This brief collects calculated values of effective hole mass and formation energy for 10 crystals that contain tin. All calculations were done with r2SCAN in VASP 6.6.1.

\begin{tabular}{lrr}
\hline
crystal & hole mass (mₑ) & formation energy (eV/atom) \\
\hline
TiSnSe4 (I-4) & 0.68 & -0.7067 \\
ZnCdCu4Sn2S8 (C2) & 0.31 & -0.5523 \\
ZnSnO3 (R3c) & 2.28 & -1.8081 \\
In2Sn3O6 (I4/mmm) & 0.66 & -1.1440 \\
Si5SnC6 (C2) & 0.52 & -0.1321 \\
K2SnBr6 (P4/mnc) & 1.26 & -1.4821 \\
ZnBeSn2As4 (I-4) & 0.13 & -0.2573 \\
KLiSn4I10 (I422) & 2.33 & -0.8678 \\
Sn2SO3 (R-3m) & 5.82 & -1.3553 \\
Zn4Sn4Sb2AsP5 (P1) & 0.12 & -0.1960 \\
\hline
\end{tabular}

As a rule, the formation energy is lower where the effective hole mass is larger, though the trend is not strict. For Si5SnC6 and ZnBeSn2As4, the relation is reversed. The effective hole mass of Si5SnC6 is larger (0.52 mₑ against 0.13 mₑ), but its formation energy is higher (-0.1321 eV/atom against -0.2573 eV/atom). A further case is KLiSn4I10 compared with K2SnBr6. Although KLiSn4I10 has the larger effective hole mass (2.33 mₑ versus 1.26 mₑ), its formation energy is higher, at -0.8678 eV/atom versus -1.4821 eV/atom. Taking only the 3 crystals that contain oxygen, the effective hole mass averages 2.92 mₑ. The remaining crystals average 0.76 mₑ. At 5.82 mₑ, the effective hole mass of Sn2SO3 is the largest in the set. At the other end is Zn4Sn4Sb2AsP5, with 0.12 mₑ.